# Calculated effective hole mass and minimum direct gap of crystals of space group R3

Calculations with PBEsol in the unnamed code gave the effective hole mass and minimum direct gap listed here for 16 crystals of space group R3.

```
crystal        hole mass (mₑ)  minimum direct gap (eV)
GeSb2O6                  2.71                    1.910
Mg2SiGeO6                2.18                    4.801
YAlGaInO6                2.15                    2.915
LiTi2BiO6                1.99                    2.843
ScAl2InO6                1.98                    3.529
Sc2AlInO6                1.63                    3.847
Li2VBiO6                 1.48                    1.247
ScAl2SbO6                1.46                    2.787
La2MgHfO6                1.10                    4.465
Lu4Y2O9                  0.87                    4.069
AlGaIn2S6                0.64                    1.141
AlGa4InN6                0.43                    1.691
AlGa4InP6                0.27                    1.231
Cu6Hg3As4S12             0.21                    0.356
Sr2CaGa3Ge3H3            0.19                    0.571
AlGa4InAs6               0.08                    0.311
```

- The minimum direct gap is largest for Mg2SiGeO6 (4.801 eV) and smallest for AlGa4InAs6 (0.311 eV).
- The minimum direct gap and the effective hole mass tend to rise together: a larger minimum direct gap usually goes with a larger effective hole mass.
- La2MgHfO6 and GeSb2O6 go against this tendency. The minimum direct gap of La2MgHfO6 is larger (4.465 eV against 1.910 eV), yet its effective hole mass is smaller: 1.10 mₑ against 2.71 mₑ.
- Lu4Y2O9 and LiTi2BiO6 also break the tendency: Lu4Y2O9 has the larger minimum direct gap (4.069 eV against 2.843 eV), yet its effective hole mass is smaller (0.87 mₑ against 1.99 mₑ).
- The 10 crystals that contain oxygen have a mean minimum direct gap of 3.241 eV, the others one of 0.884 eV.